Calculated elastic constant C11 and minimum optical phonon frequency of crystals of space group R3m

Calculations with PET-OMAD-S in UPET were made for 7 crystals of space group R3m, and the elastic constant C11 and minimum optical phonon frequency obtained from them are listed below.

| crystal | C11 (GPa) | min. optical phonon at Γ (cm⁻¹) |
|---|---|---|
| Ti5V2C2N5 | 490.99 | 105.16 |
| Ti3Nb2CN4 | 460.65 | 112.09 |
| ZrNb2Si2N5 | 395.84 | 16.89 |
| Al4GaAs2P3 | 138.37 | 49.85 |
| Ge4PbTe2Se3 | 84.27 | 28.17 |
| Ga6InSb7 | 82.89 | 23.02 |
| HgCdTe2 | 57.62 | 15.35 |

Among the crystals of the table, Ti3Nb2CN4 had the highest minimum optical phonon frequency, at 112.09 cm⁻¹, and HgCdTe2 the lowest, at 15.35 cm⁻¹. Crystals with a higher elastic constant C11 tended to have a higher minimum optical phonon frequency as well. This did not hold for ZrNb2Si2N5 and Ge4PbTe2Se3. The elastic constant C11 of ZrNb2Si2N5 was higher (395.84 GPa against 84.27 GPa), while its minimum optical phonon frequency was lower (16.89 cm⁻¹ against 28.17 cm⁻¹).